Crystals of space group P-3m1: elastic constant C44 and Young's modulus

Elastic constant C44 and Young's modulus, calculated with PBEsol in the unnamed code, for 14 crystals of space group P-3m1. Values are below.

| crystal | C44 (GPa) | Young's modulus (GPa) |
|---|---|---|
| Zr2HfCN2 | 197 | 427 |
| Zr2TiN3 | 201 | 419 |
| TiAlMoC | 143 | 309 |
| Ba3ZrHf2O9 | 114 | 257 |
| AlGa2InO6 | 99 | 201 |
| LaAl2N3 | 66 | 191 |
| Ba3ZrPb2O9 | 82 | 191 |
| Ge3C | 46 | 119 |
| LaGa2N3 | 56 | 105 |
| CaMg2As2 | 42 | 92 |
| TiSiO4 | 21 | 81 |
| La2TeS2 | 35 | 65 |
| Cs5RbF6 | 15 | 29 |
| Cs5RbI6 | 8 | 12 |

Largest value of Young's modulus is for Zr2HfCN2 (427 GPa). Smallest is for Cs5RbI6 (12 GPa). Trend: higher elastic constant C44, higher Young's modulus. It holds for most rows, not all. Not all pairs follow. For Zr2TiN3, elastic constant C44 is 201 GPa and Young's modulus is 419 GPa. For Zr2HfCN2, elastic constant C44 is 197 GPa and Young's modulus is 427 GPa. So the higher elastic constant C44 comes with the lower Young's modulus here. Of these crystals, 4 contain zirconium. Their Young's moduli average 324 GPa, against 120 GPa for the others.